The table lists band gaps for 10 crystals that contain selenium, calculated with r2SCAN+rVV10 in VASP 6.6.1. Before the property calculations, each structure was relaxed with rVV10. The mean atomic mass is given by the formula rather than calculated.

```
crystal,structure,band gap (eV),mean atomic mass (u)
GaAsP2Se6,R3,0.7,68
Hf2SeS3,P3m1,1.0,89
WMo3Se12,Pm,0.4,89
HfVSe4,P-3m1,0.0,91
Ge2Te5SeC,P3m1,0.0,97
WMoSe4,P-3m1,0.9,99
NbWTeSe3,P3m1,0.0,107
NbReTeSe3,P3m1,0.0,107
WSe2,P6_3/mmc,1.1,114
ReTeSe,P-3m1,0.0,131
```

Mean band gap: 0.0 eV for the 4 crystals that contain tellurium, 0.7 eV for the remaining ones. The table shows no clear relation between mean atomic mass and band gap.